Using FLEUR with PBEsol, the densities of states near the Fermi level were calculated for 7 crystals of three elements, and the table below presents them side by side. The structures used here were not relaxed with the same method but had been relaxed beforehand with r2SCAN. Unlike the other columns, the mean atomic mass is not computed from the calculations. It is fixed by the formula alone.

```
crystal	structure	DOS within 0.2 eV of the Fermi level (states/eV per atom)	mean atomic mass (u)
NbWMo	P3m1	0.5	124.23
In4CuAg3	Pmm2	0.4	105.80
Mg2PtSn	P6_3/mmc	0.2	90.60
TiW2N3	P-6m2	0.4	76.26
BaWO3	cubic perovskite	0.3	73.83
WMoSi4	P4/mmm	0.1	65.36
BaGeO3	cubic perovskite	0.2	51.59
```

Crystals with a higher density of states near the Fermi level tend to have a higher mean atomic mass as well, although this is a tendency rather than a strict rule. BaWO3 and Mg2PtSn run against this tendency. BaWO3 has the higher density of states near the Fermi level (0.3 states/eV per atom against 0.2 states/eV per atom), while its mean atomic mass of 73.83 u is lower than the 90.60 u of Mg2PtSn. The density of states near the Fermi level ranges from 0.1 states/eV per atom for WMoSi4 up to 0.5 states/eV per atom for NbWMo, so these two crystals mark the lowest and the highest density of states near the Fermi level in the table.